Fermi velocity and density of states near the Fermi level in crystals that contain nitrogen

Listed here are 19 crystals that contain nitrogen with their Fermi velocity and density of states near the Fermi level, as calculated with r2SCAN in VASP 6.6.1. Before these calculations I relaxed the crystal structures with a different method, PBE. I did not calculate the mean atomic mass: it follows from the formula alone.

| crystal | mean Fermi velocity (×10⁵ m/s) | DOS within 0.2 eV of the Fermi level (states/eV per atom) | mean atomic mass (u) |
|---|---|---|---|
| AlWN2 (P3m1) | 2.4 | 0.67 | 59.71 |
| Hg2NF (R3m) | 2.8 | 0.27 | 108.55 |
| TiSnN2 (R-3m) | 3.0 | 0.16 | 48.65 |
| WMoN (R3m) | 4.0 | 0.52 | 97.93 |
| Ti2CN (P-3m1) | 4.2 | 0.37 | 30.44 |
| B2SbN (R3m) | 4.4 | 0.18 | 39.35 |
| HfTiCN (P3m1) | 4.5 | 0.34 | 63.09 |
| VMoN2 (P-3m1) | 4.9 | 0.48 | 43.73 |
| HfTaCN (P3m1) | 4.9 | 0.18 | 96.36 |
| FeN (rock salt) | 5.0 | 0.73 | 34.93 |
| CaN2 (I4/mmm) | 5.4 | 0.45 | 22.70 |
| ZrWN2 (R-3m) | 6.2 | 0.45 | 75.77 |
| Ti2CN (P4/mmm) | 6.3 | 0.30 | 30.44 |
| VPbAsN (P3m1) | 6.6 | 0.41 | 86.77 |
| HfTiN2 (P4/mmm) | 7.3 | 0.42 | 63.59 |
| WMoN2 (P-3m1) | 7.5 | 0.43 | 76.95 |
| TiPbAsN (P3m1) | 7.6 | 0.42 | 86.00 |
| TiNbN2 (P4/mmm) | 8.3 | 0.44 | 42.20 |
| ZrHfN2 (P4/mmm) | 10.1 | 0.31 | 74.43 |

Sorting the crystals by density of states near the Fermi level brings no clear order into their Fermi velocity. I find the highest Fermi velocity for ZrHfN2 and the lowest for AlWN2, at 10.1 ×10⁵ m/s and 2.4 ×10⁵ m/s respectively.